### Density of states near the Fermi level and volume per atom across crystals that contain germanium

Listed are 11 crystals that contain germanium with their density of states near the Fermi level and volume per atom, as calculated with PBEsol in GPAW 26.7.0. Mean atomic masses follow from the chemical formulas and are not results of the calculations.

| crystal | structure | DOS within 0.2 eV of the Fermi level (states/eV per atom) | mean atomic mass (u) | volume per atom (Å³) |
|---|---|---|---|---|
| TaPt4Ge | P-6m2 | 0.70 | 172.3 | 15.68 |
| GePb2C | R3m | 0.25 | 124.8 | 24.59 |
| W4GeC3 | P-43m | 0.47 | 105.5 | 14.98 |
| SrPtGe3 | I4mm | 0.33 | 100.1 | 20.29 |
| Ge3Sn | P-4m2 | 0.05 | 84.1 | 25.70 |
| Ti2NiPd3Ge3 | Amm2 | 0.95 | 76.8 | 14.85 |
| CoRuSiGe | P4mm | 0.71 | 65.2 | 12.73 |
| YAlGe | Cmcm | 0.26 | 62.8 | 19.84 |
| Mn3GaCo3Ge | P4mm | 0.88 | 60.5 | 11.52 |
| TiGe | CsCl type | 1.56 | 60.2 | 15.67 |
| Ti3AlGe | Pm-3m | 0.92 | 48.6 | 19.77 |

A larger volume per atom generally goes with a lower density of states near the Fermi level in this set. One exception is TiGe compared with CoRuSiGe: its volume per atom is larger (15.67 Å³ against 12.73 Å³), but its density of states near the Fermi level is higher (1.56 states/eV per atom against 0.71 states/eV per atom). A further deviation concerns Ti3AlGe and W4GeC3. Although Ti3AlGe has the larger volume per atom (19.77 Å³, compared with 14.98 Å³ for W4GeC3), its density of states near the Fermi level is higher, at 0.92 states/eV per atom compared with 0.47 states/eV per atom for W4GeC3. YAlGe and Ti3AlGe have nearly the same volume per atom (19.84 Å³ and 19.77 Å³) but clearly different density of states near the Fermi level (0.26 states/eV per atom and 0.92 states/eV per atom).